For 14 single layers that contain sulfur, the table lists electron affinity, mean nearest-neighbour distance and band gap. These are calculated values, obtained with PBEsol in VASP.

```
crystal        electron affinity (eV)  mean nearest-neighbour distance (Å)  band gap (eV)
BeAl2S4                         3.436                               2.2344           1.71
Sn4S3O                          3.429                               2.3481           1.45
Al2Ga4Se5S                      3.744                               2.3969           2.22
GaBiS3                          4.314                               2.4439           1.72
Zr2TiS6                         5.595                               2.4707           0.54
Hf4TiSnS12                      5.848                               2.4919           0.44
ZrHfSnS6                        5.469                               2.5119           1.02
Zr2HfS6                         5.304                               2.5358           1.04
SrBiS2F                         4.381                               2.5436           0.78
ZrHf2Se2S4                      5.174                               2.5528           0.70
HfSn3Se3S5                      5.818                               2.5705           0.36
GeSn3TeSe4S3                    5.496                               2.5743           0.30
Zr2Hf2TeSe3S4                   5.295                               2.5819           0.00
BiSb3Te4SeS                     4.379                               2.9379           0.63
```

There is a general tendency for the mean nearest-neighbour distance to be smaller where the band gap is larger. The trend breaks down for Zr2HfS6 and Zr2TiS6. Although Zr2HfS6 has the larger band gap of the two (1.04 eV and 0.54 eV), its mean nearest-neighbour distance is larger than that of Zr2TiS6 (2.5358 Å and 2.4707 Å). The mean band gap is 0.31 eV for the 3 crystals that contain tellurium and 1.09 eV for all the others.